The table below lists the calculated ionisation energy, minimum direct gap and electron affinity of 9 films with (11-20) faces, obtained with vdW-DF-C09 in SIESTA 5.4.2. The crystal structures used here had previously been relaxed with PBE.

| crystal | crystal structure | film | ionisation energy (eV) | minimum direct gap (eV) | electron affinity (eV) |
|---|---|---|---|---|---|
| Li4CuAgSb2(11-20) | R3m | 11.5 Å | 3.5 | 0.2 | 3.34 |
| AlWN2(11-20) | P3m1 | 6.0 Å | 3.9 | 0.4 | 3.58 |
| AlInSbAs(11-20) | P3m1 | 19.7 Å | 4.8 | 0.4 | 4.36 |
| GeSnTeSe(11-20) | R3m | 19.1 Å | 4.7 | 0.6 | 4.13 |
| TiSiC2(11-20) | P3m1 | 6.4 Å | 4.1 | 0.8 | 3.33 |
| Al2Ga3As5(11-20) | R3m | 8.1 Å | 5.1 | 1.4 | 3.97 |
| MgZnCdO3(11-20) | P3m1 | 5.0 Å | 5.3 | 1.5 | 3.86 |
| ScGaN2(11-20) | P3m1 | 8.5 Å | 4.3 | 1.8 | 2.50 |
| Al2AsP(11-20) | P3m1 | 9.9 Å | 5.5 | 1.8 | 3.81 |

Next, set minimum direct gap against ionisation energy. On the whole, the crystals with a larger minimum direct gap are those with a higher ionisation energy. TiSiC2(11-20) runs against this trend. Its minimum direct gap is larger than that of AlInSbAs(11-20) (0.8 eV against 0.4 eV), yet its ionisation energy is lower (4.1 eV against 4.8 eV).